Computed ionisation energy, mean nearest-neighbour distance and minimum direct gap of selected films with (110) faces

For 17 films with (110) faces, the ionisation energy, mean nearest-neighbour distance and minimum direct gap were calculated with PBE using VASP 6.6.1. The results are given in the table.

| crystal | crystal structure | film | ionisation energy (eV) | mean nearest-neighbour distance (Å) | minimum direct gap (eV) |
|---|---|---|---|---|---|
| HfNiSn(110) | half-Heusler | 4.3 Å | 4.1 | 2.49 | 0.51 |
| Pb2SeS(110) | P4/mmm | 9.2 Å | 4.4 | 2.95 | 0.76 |
| Pb3SeS2(110) | I4/mmm | 6.1 Å | 4.4 | 2.76 | 1.42 |
| In2SbAs(110) | – | 9 Å, Sb at the surface | 4.5 | 2.69 | 0.56 |
| GaSb(110) | zinc blende | 8.8 Å | 4.5 | 2.68 | 0.83 |
| Na2Te(110) | antifluorite | 10.4 Å | 4.7 | 3.10 | 2.11 |
| In2SbP(110) | – | 9 Å, P at the surface | 4.9 | 2.67 | 0.45 |
| CsRb2I3(110) | – | 10 Å, Rb at the surface | 5.1 | 3.91 | 2.99 |
| GaP(110) | zinc blende | 17.5 Å | 5.3 | 2.37 | 1.65 |
| InP(110) | zinc blende | 4.2 Å | 5.4 | 2.51 | 1.83 |
| Zr2Sn3O10(110) | – | 7 Å, Zr at the surface | 5.9 | 2.01 | 1.87 |
| NaBr(110) | rock salt | 8.5 Å | 6.1 | 2.89 | 3.65 |
| SiSe2(110) | I-42d | 8.5 Å | 6.2 | 2.23 | 1.88 |
| ZnBeO2(110) | I-42d | 7.6 Å | 6.2 | 1.69 | 2.78 |
| Na2BrF(110) | P4/mmm | 14.0 Å | 6.4 | 2.56 | 4.36 |
| LiBO2(110) | I-42d | 7.4 Å | 6.5 | 1.55 | 5.69 |
| LiF(110) | rock salt | 10.1 Å | 7.2 | 1.96 | 6.09 |

The minimum direct gap ranges from 0.45 eV for In2SbP(110) to 6.09 eV for LiF(110). A larger minimum direct gap is mostly accompanied by a higher ionisation energy in this table. Pb3SeS2(110) and In2SbP(110) do not follow this trend. Pb3SeS2(110) has the larger minimum direct gap (1.42 eV against 0.45 eV), but its ionisation energy is lower (4.4 eV against 4.9 eV). For the 3 crystals that contain antimony, the mean minimum direct gap is 0.61 eV. For the remaining crystals it is 2.69 eV.